## Minimum direct gap and formation energy of crystals of space group I4_1md

For 11 crystals of space group I4_1md, the minimum direct gap and formation energy were calculated with VASP 6.6.1 at the PBEsol level and are given in the table.

```
crystal,minimum direct gap (eV),formation energy (eV/atom)
Sb2TeS2,1.10,-0.0457
NaBiSeS,0.78,-0.7154
PdF4,0.78,-1.1943
ScAgSeO,1.82,-1.4053
LuAgSeO,2.01,-1.5022
YAgSeO,2.29,-1.5093
LaAgSeO,1.15,-1.6849
WSiO4,0.34,-2.2020
ZrSiO4,2.93,-2.9885
ScTaO4,3.44,-3.2609
ZrHfO4,3.75,-3.5921
```

- The minimum direct gap ranges from 0.34 eV for WSiO4 to 3.75 eV for ZrHfO4.
- There is a tendency for the minimum direct gap to be smaller in crystals whose formation energy is higher.
- This does not hold for ScAgSeO and WSiO4: ScAgSeO has the higher formation energy of the two, -1.4053 eV/atom compared with -2.2020 eV/atom, while its minimum direct gap of 1.82 eV is larger than the 0.34 eV of WSiO4.
- The same kind of exception occurs for LuAgSeO and LaAgSeO. Although LuAgSeO has the higher formation energy of the two (-1.5022 eV/atom against -1.6849 eV/atom), its minimum direct gap is larger: 2.01 eV against 1.15 eV.
- Of the crystals in the table, 8 contain oxygen. Their mean minimum direct gap is 2.22 eV, while that of the others is 0.89 eV.